**Crystals of four elements: densities of states near the Fermi level**

The densities of states near the Fermi level given here for 11 crystals of four elements are calculated values (LDA, VASP 6.6.1). The calculations used crystal structures that had been relaxed with PBE. The column of mean atomic masses follows from the formulas and requires no calculation of the crystals.

```
crystal     structure  mean atomic mass (u)  DOS within 0.2 eV of the Fermi level (states/eV per atom)
K2HgSnCl6      P4/mmm                 61.02                                                        0.1
Ba2NbBiO6      P4/mmm                 67.25                                                        0.1
Ba2TiNbO6      P4/mmm                 51.14                                                        0.2
Hf2TaNbC4      P4/mmm                 84.86                                                        0.3
NiPtSiGe           Pm                 88.62                                                        0.3
NiPd2IrGe2      P-4m2                101.50                                                        0.4
HfTa2SiC2        P3m1                 98.75                                                        0.4
TaSiSnC          P3m1                 84.94                                                        0.7
MnFeCoPt         P4mm                 91.20                                                        0.9
MnCoPdPt         Pmm2                103.84                                                        1.1
LaCeTa2S2        P4mm                117.51                                                        1.3
```

The mean density of states near the Fermi level is 0.2 states/eV per atom over the 3 entries that contain niobium and 0.7 states/eV per atom over all other entries. Crystals with a higher density of states near the Fermi level tend to have a higher mean atomic mass, although not without exception. An exception is MnFeCoPt: its density of states near the Fermi level is higher than that of NiPd2IrGe2 (0.9 states/eV per atom against 0.4 states/eV per atom), yet its mean atomic mass is lower (91.20 u against 101.50 u).